This memo covers 6 point defects in crystals that contain chlorine. Their maximum atomic spin moment and gap between filled and empty levels were calculated with VASP using PBE0, and the results are tabulated below. All structures were first relaxed at the r2SCAN level.

```
crystal     crystal structure                                      defect  max. spin moment of an atom (μB)  gap between filled and empty levels (eV)
Li5NCl2                  R-3m                   C-doped, cell of 32 atoms                              0.37                                      0.00
AlCuCl4                 P-42c                Cu vacancy, cell of 23 atoms                              0.35                                      0.00
Rb2PbCl6                Fm-3m                  Bi-doped, cell of 36 atoms                              0.14                                      1.40
LiCl                rock salt                  Zn-doped, cell of 54 atoms                              0.42                                      2.15
Cs2PtCl3F3               Fmm2  Cl vacancy (site 2 of 2), cell of 35 atoms                              0.62                                      3.81
KFeCl4                 P2_1/c            O interstitial, cell of 25 atoms                              4.02                                      3.89
```

The data suggest that the maximum atomic spin moment is generally larger for crystals with a larger gap between filled and empty levels. Bi-doped Rb2PbCl6 and C-doped Li5NCl2 are an exception: the gap between filled and empty levels of Bi-doped Rb2PbCl6 is larger (1.40 eV against 0.00 eV), but its maximum atomic spin moment of 0.14 μB is smaller than that of C-doped Li5NCl2 (0.37 μB).